Table of c-axis Drude plasma energy and product of resistivity and mean free path for crystals with the hcp structure

This table gives the c-axis Drude plasma energy and product of resistivity and mean free path of 12 crystals with the hcp structure. The values are results of calculations with PBE in FLEUR. A prior relaxation with PBEsol provided the crystal structures.

| crystal | c-axis Drude plasma energy (eV) | resistivity × mean free path (×10⁻¹⁶ Ω m²) |
|---|---|---|
| Lu | 5.52 | 9.4 |
| Hf | 4.42 | 13.5 |
| Os | 9.49 | 5.5 |
| Ru | 9.56 | 4.6 |
| Zn | 10.47 | 9.2 |
| Ti | 4.03 | 11.4 |
| Ag | 9.10 | 8.2 |
| Y | 5.23 | 9.9 |
| Re | 8.86 | 5.8 |
| Zr | 4.46 | 12.7 |
| Sc | 5.13 | 8.6 |
| Fe | 7.67 | 4.1 |

At the top of the range lies Zn, with a c-axis Drude plasma energy of 10.47 eV. At the bottom lies Ti, with 4.03 eV. Crystals with a larger product of resistivity and mean free path tend to have a lower c-axis Drude plasma energy. The rule is not strict. Zn is an exception. Its product of resistivity and mean free path is larger than that of Fe (9.2 ×10⁻¹⁶ Ω m² against 4.1 ×10⁻¹⁶ Ω m²). Yet its c-axis Drude plasma energy, 10.47 eV, is higher than that of Fe, 7.67 eV.